The table below gathers 15 point defects in crystals that contain tin and gives their maximum atomic spin moment and gap between filled and empty levels, all calculated with mBJ in VASP 6.6.1. Before these calculations, the crystal structures had been relaxed with a different method, PBE.

\begin{tabular}{lrrrr}
\hline
crystal & crystal structure & defect & max. spin moment of an atom (μB) & gap between filled and empty levels (eV) \\
\hline
SnSiO4 & P2 & 8.33\% N & 0.64 & 3.57 \\
SiSn3O8 & Cmmm & N-doped, cell of 24 atoms & 0.66 & 2.51 \\
Li2CdSnS4 & Pmn2\_1 & As-doped, cell of 32 atoms & 0.43 & 1.75 \\
GeSn3O8 & Pmm2 & Sn vacancy (site 6 of 6), cell of 23 atoms & 0.79 & 1.66 \\
SnO2 & P4\_2/mnm & F interstitial, cell of 25 atoms & 0.43 & 1.65 \\
TiSnPb2O6 & I4mm & 8.33\% F & 0.37 & 0.92 \\
LiSn2BiO6 & R3 & Pb-doped, cell of 40 atoms & 0.18 & 0.64 \\
Sn3N4 & Fd-3m & Sn vacancy (4-fold site), cell of 27 atoms & 0.62 & 0.29 \\
Mg2SiSnN4 & I-4 & O-doped, cell of 32 atoms & 0.30 & 0.22 \\
Si2SnO6 & C2 & Al-doped, cell of 36 atoms & 0.23 & 0.13 \\
Hf2SiSnO8 & I-4m2 & Ga-doped, cell of 48 atoms & 0.19 & 0.00 \\
ZnSnO3 & R32 & Al-doped, cell of 40 atoms & 0.15 & 0.00 \\
SiGeSnN4 & Pm & Ga-doped, cell of 28 atoms & 0.26 & 0.00 \\
SrSnO3 & cubic perovskite & Bi-doped, cell of 40 atoms & 0.21 & 0.00 \\
CaSc2SnO6 & R3 & Zn-doped, cell of 40 atoms & 0.20 & 0.00 \\
\hline
\end{tabular}

- Although the Sn vacancy in GeSn3O8 and the F interstitial in SnO2 share almost the same gap between filled and empty levels, namely 1.66 eV and 1.65 eV, they differ markedly in maximum atomic spin moment, with 0.79 μB and 0.43 μB.
- There is a general trend linking the two properties. Crystals whose gap between filled and empty levels is larger mostly have a maximum atomic spin moment that is larger too.
- The comparison between Pb-doped LiSn2BiO6 and Ga-doped SiGeSnN4 breaks the pattern. The gap between filled and empty levels is 0.64 eV for Pb-doped LiSn2BiO6 and 0.00 eV for Ga-doped SiGeSnN4, but the maximum atomic spin moment of Pb-doped LiSn2BiO6, 0.18 μB, is smaller than the 0.26 μB found for Ga-doped SiGeSnN4.